# Calculated minimum direct gap, electron affinity and surface energy for films that contain yttrium

We consider 8 films that contain yttrium. Their minimum direct gap, electron affinity and surface energy were computed in Quantum ESPRESSO at the PBEsol level and are listed below.

| crystal | crystal structure | film | minimum direct gap (eV) | electron affinity (eV) | surface energy (J/m²) |
|---|---|---|---|---|---|
| LiYO2(010) | P2_1/c | 6.1 Å | 2.88 | 1.722 | 1.4 |
| La2YCu3O6(110) | C2/m | 3.6 Å | 1.95 | 2.221 | 0.8 |
| YScO3(11-20) | R3c | 8.3 Å | 3.64 | 2.304 | 1.3 |
| YAl2GaN4(010) | C2/m | 6.1 Å | 1.03 | 2.816 | 1.9 |
| YScInN3(110) | I4mm | 9.4 Å | 0.87 | 2.868 | 1.0 |
| RbYCdAs2(010) | Cmc2_1 | 22.5 Å | 0.41 | 3.091 | 0.9 |
| Y2ScInN4(010) | C2/m | 8.4 Å | 0.45 | 3.093 | 2.3 |
| YCoO3(11-20) | R-3c | 10.7 Å | 0.21 | 5.042 | 1.3 |

Crystals with a larger minimum direct gap tend to have a smaller electron affinity. The rule is not strict. Not every pair follows this. YScO3(11-20) has a minimum direct gap of 3.64 eV, and LiYO2(010) one of 2.88 eV. The electron affinity of YScO3(11-20) is larger, however, at 2.304 eV compared with 1.722 eV. The minimum direct gap spans a range from 0.21 eV for YCoO3(11-20) to 3.64 eV for YScO3(11-20).